## Results for crystals of four elements: effective hole mass and band gap

We calculated the effective hole mass and band gap of 14 crystals of four elements with revPBE+D3(BJ), running CP2K, and the values are set out in the table below. The atomic positions and cells had been relaxed with PBEsol before the present calculations were made. Unlike the other columns, the mean atomic mass was not calculated but taken from the chemical formula.

```
crystal              mean atomic mass (u)  hole mass (mₑ)  band gap (eV)
Sr2SeSO6 (Pm)                       38.23            2.87           3.80
Sr2SeSO6 (P-1)                      38.23            2.68           3.48
Si2As3PO14 (P1)                     26.79            2.46           2.62
Sr3ZnHF7 (Amm2)                     38.52            2.42           3.03
Zn2SiGeN4 (Pc)                      35.94            1.08           2.85
GaCu2BS4 (I-4)                      41.98            0.87           1.85
AlGaIn2S6 (P-6m2)                   51.87            0.84           0.38
BaSrSi2N4 (Cmc2_1)                  42.14            0.83           2.98
Al4GaInN6 (P3m1)                    31.38            0.78           1.58
Al4GaAs4P (R3m)                     50.83            0.24           1.36
AlGa2In2P5 (R3m)                    55.09            0.23           1.00
GaCu2BTe4 (I-4)                     89.75            0.22           0.80
Al2Ga2InAs5 (I-4m2)                 68.28            0.13           0.73
Al3GaInSb5 (Imm2)                   87.43            0.12           0.69
```

The effective hole mass ranged from 0.12 mₑ for Al3GaInSb5 to 2.87 mₑ for Sr2SeSO6 (Pm). Where the effective hole mass was larger, the band gap was mostly larger too. This did not hold for AlGaIn2S6 and AlGa2In2P5. The effective hole mass of AlGaIn2S6 was larger (0.84 mₑ against 0.23 mₑ), while its band gap was smaller (0.38 eV against 1.00 eV). The tendency was likewise broken by Si2As3PO14 when set beside BaSrSi2N4. Its effective hole mass was larger, 2.46 mₑ as opposed to 0.83 mₑ for BaSrSi2N4, while its band gap was smaller, 2.62 eV as opposed to 2.98 eV. The band gaps from revPBE+D3(BJ) were expected to lie below measured ones, as is usual for this method. Not all of these crystals were necessarily possible to make. The calculations did not decide this, and some existed only on paper.